### Crystals with the wurtzite structure: effective hole mass and band gap

The table lists the effective hole mass and band gap of 7 crystals with the wurtzite structure, calculated with TASK in GPAW 26.7.0. Each structure was first relaxed with PBEsol.

| crystal | hole mass (mₑ) | band gap (eV) |
|---|---|---|
| BeO | 1.076 | 9.89 |
| BN | 0.934 | 6.27 |
| AlN | 0.711 | 5.78 |
| GaN | 0.463 | 3.14 |
| CdS | 0.479 | 2.72 |
| GaP | 0.315 | 2.33 |
| InN | 0.209 | 0.50 |

Where the band gap is larger, the effective hole mass tends to be larger too. Compare GaN and CdS: the band gap is 3.14 eV against 2.72 eV, so larger for GaN, but the effective hole mass of GaN, 0.463 mₑ, is smaller than the 0.479 mₑ of CdS. The effective hole mass is largest for BeO, at 1.076 mₑ, and smallest for InN, at 0.209 mₑ.